The table lists densities of states near the Fermi level for 7 crystals of space group P4/mmm, calculated with r2SCAN in GPAW. Structural relaxation was done beforehand, with PBEsol. Mean atomic masses are listed for reference. They follow from the formula alone.

| crystal | DOS within 0.2 eV of the Fermi level (states/eV per atom) | mean atomic mass (u) |
|---|---|---|
| CoNiSi2 | 0.49 | 43.45 |
| LaIn5Ir | 0.30 | 129.32 |
| TiAlRu2 | 0.58 | 69.25 |
| YScAs2 | 0.09 | 70.93 |
| TiNiSi4 | 0.34 | 36.48 |
| Al2NiCu | 0.22 | 44.05 |
| TiTaRu2 | 0.71 | 107.74 |

Knowing the mean atomic mass of a crystal in this table tells little about its density of states near the Fermi level. Averaged over the 3 crystals that contain titanium, the density of states near the Fermi level is 0.54 states/eV per atom, against 0.28 states/eV per atom for the rest.